Crystals that contain lanthanum with their computed density, density of states near the Fermi level and mean nearest-neighbour distance

For 8 crystals that contain lanthanum, the table gives the density, density of states near the Fermi level and mean nearest-neighbour distance. These are calculated values, obtained with PBEsol in Quantum ESPRESSO 7.5. Unlike the other columns, the mean atomic mass comes from the formula alone and needs no calculation.

| crystal | density (g/cm³) | DOS within 0.2 eV of the Fermi level (states/eV per atom) | mean nearest-neighbour distance (Å) | mean atomic mass (u) |
|---|---|---|---|---|
| La6ZnAlC2 (P4/mmm) | 5.857 | 1.0 | 2.77 | 94.98 |
| LaNi2Sn2 (I4/mmm) | 8.089 | 0.8 | 2.68 | 98.74 |
| LaGa2Ni (Cmmm) | 7.298 | 0.7 | 2.61 | 84.26 |
| LaZnNi (P-62m) | 7.684 | 0.7 | 2.72 | 87.66 |
| LaMn2Ge2 (I4/mmm) | 7.499 | 0.7 | 2.56 | 78.81 |
| LaRu2P2 (I4/mmm) | 7.847 | 0.5 | 2.49 | 80.60 |
| La2VPtO6 (P4/mmm) | 8.332 | 0.5 | 2.12 | 61.98 |
| La2VMoN4 (P-6m2) | 8.250 | 0.4 | 2.21 | 60.09 |

- Of all entries, La6ZnAlC2 has the largest mean nearest-neighbour distance (2.77 Å) and La2VPtO6 has the smallest mean nearest-neighbour distance (2.12 Å).
- By and large, the mean nearest-neighbour distance and the density of states near the Fermi level rise together here: where the mean nearest-neighbour distance is larger, the density of states near the Fermi level is usually higher too.
- There are exceptions, LaZnNi among them. Its mean nearest-neighbour distance (2.72 Å) is larger than that of LaNi2Sn2 (2.68 Å), while its density of states near the Fermi level (0.7 states/eV per atom) is lower than that of LaNi2Sn2 (0.8 states/eV per atom).